Calculated electron affinity, ionisation energy and minimum direct gap, films with (110) faces

The table lists electron affinity, ionisation energy and minimum direct gap for 6 films with (110) faces. We compute all values with LDA in SIESTA. The structures come from an earlier relaxation with PBE, a different method from the one used here.

```
crystal          crystal structure             film  electron affinity (eV)  ionisation energy (eV)  minimum direct gap (eV)
Sc3InN4(110)                P4/mmm            4.6 Å                   3.064                    4.04                     0.97
Pb6Te2SeS3(110)               P2/m            7.6 Å                   4.322                    4.99                     0.75
AlAs(110)              zinc blende           10.1 Å                   4.636                    5.43                     1.26
GaSb(110)              zinc blende           13.2 Å                   4.192                    4.59                     0.49
Na2LiGaAs2(110)               Cmce            9.2 Å                   3.477                    4.12                     0.83
GeSn(110)              zinc blende  6.6 Å, H-capped                   3.850                    4.71                     0.94
```

The minimum direct gap does not follow the ionisation energy in any clear way here. Among these crystals, AlAs(110) shows the largest minimum direct gap (1.26 eV), while GaSb(110) shows the smallest (0.49 eV).